## Table of density and volume per atom for crystals of two elements

This page collects calculated density and volume per atom for 6 crystals of two elements. The calculations used OLYP in ABACUS 3.10.1. Mean atomic masses were not calculated. They were taken from the formulas.

| crystal | structure | density (g/cm³) | volume per atom (Å³) | mean atomic mass (u) |
|---|---|---|---|---|
| BN | zinc blende | 3.56 | 5.79 | 12.4 |
| GaP | zinc blende | 3.93 | 21.25 | 50.3 |
| InP | zinc blende | 4.50 | 26.91 | 72.9 |
| InAs | zinc blende | 5.17 | 30.50 | 94.9 |
| PbTe | rock salt | 7.53 | 36.94 | 167.4 |
| CdTe | zinc blende | 5.22 | 38.15 | 120.0 |

The density ranges from 3.56 g/cm³ for BN to 7.53 g/cm³ for PbTe. Every crystal holds the same rank in mean atomic mass as in density.